The data set contains 8 films that contain arsenic. For each, the band gap and ionisation energy were calculated with LDA, using CP2K. All calculations start from structures previously relaxed with r2SCAN.

```
crystal	crystal structure	film	band gap (eV)	ionisation energy (eV)
FeAsSe(010)	P2_1/c	5.8 Å	0.15	4.81
In5Sb2As3(100)	I-4m2	6.7 Å	0.16	4.73
GaInAsN(11-20)	R3m	7.2 Å	0.27	4.79
MgSnAs2(110)	I-42d	10.8 Å	0.82	5.29
GaAlAs2(100)	Pmn2_1	12.2 Å	0.98	5.18
AlGaAsP(11-20)	P3m1	7.9 Å	1.63	5.53
Al2In3As5(11-20)	R3m	4.2 Å	1.71	5.43
Ga4CdAs4S(11-20)	R3m	4.0 Å	1.74	5.45
```

In general, a larger band gap is accompanied by a higher ionisation energy, with some exceptions. The tendency does not hold for In5Sb2As3(100) and FeAsSe(010). Although the band gap of In5Sb2As3(100) is larger (0.16 eV compared with 0.15 eV), its ionisation energy, 4.73 eV, is lower than that of FeAsSe(010), 4.81 eV. The 3 crystals that contain aluminium have a mean band gap of 1.44 eV, compared with 0.63 eV for the others.